The values in the table are the density and effective electron mass of 11 crystals of space group R-3m, each calculated with rev-vdW-DF2 in CP2K.

```
crystal,density (g/cm³),electron mass (mₑ)
PbBi2Se4,7.462,0.12
AlIn3N4,7.441,0.10
HfGe5N8,7.055,0.13
YInN2,6.951,0.16
YAlN2,5.165,0.31
SrCaBr4,3.862,0.30
Rb4HgP2,3.584,0.26
Na4HgP2,3.205,0.21
SrCN2,3.043,0.59
SrCaCl4,2.779,0.37
Li4NCl,1.659,0.40
```

The highest density belonged to PbBi2Se4 (7.462 g/cm³), the lowest to Li4NCl (1.659 g/cm³). The effective electron mass and the density tended to move in opposite directions in this table. Not every pair followed this tendency. YAlN2 had the larger effective electron mass (0.31 mₑ against 0.21 mₑ for Na4HgP2), yet its density was higher: 5.165 g/cm³ against 3.205 g/cm³.